### Table of elastic constant C12 and Debye temperature for crystals of space group R3m

The following table summarises elastic constant C12 and Debye temperature for 11 crystals of space group R3m. The values were computed in VASP at the PBEsol level. These results do not show that every crystal listed can be made. Some of them exist only on paper.

```
crystal     C12 (GPa)  elastic Debye temperature (K)
AlGaO3          207.3                            706
HfNbC           118.9                            303
YScN2           103.2                            376
AlGa4AsP4        49.6                            421
GaBAsP           49.1                            516
Ga4AsP3          47.5                            405
CdPbTeSe         40.5                            183
Cd5Te2SeS2       38.7                            179
ScCdSbS          33.5                            150
In5Sb3As2        33.3                            203
GaHgSbSe         32.7                            199
```

- The highest Debye temperature in the table is found for AlGaO3 (706 K), the lowest for ScCdSbS (150 K).
- The Debye temperature and the elastic constant C12 tend to rise together, with a higher Debye temperature usually accompanied by a higher elastic constant C12.
- One departure from this is found for GaBAsP compared with HfNbC. The Debye temperature is higher for GaBAsP (516 K against 303 K), but the elastic constant C12 is lower (49.1 GPa against 118.9 GPa).
- For In5Sb3As2, a higher Debye temperature is obtained than for CdPbTeSe (203 K against 183 K). Even so, the elastic constant C12 of In5Sb3As2 (33.3 GPa) is lower than that of CdPbTeSe (40.5 GPa), so this pair runs counter to the tendency as well.
- A mean Debye temperature of 171 K is obtained for the 3 crystals that contain cadmium, compared with 391 K for the rest.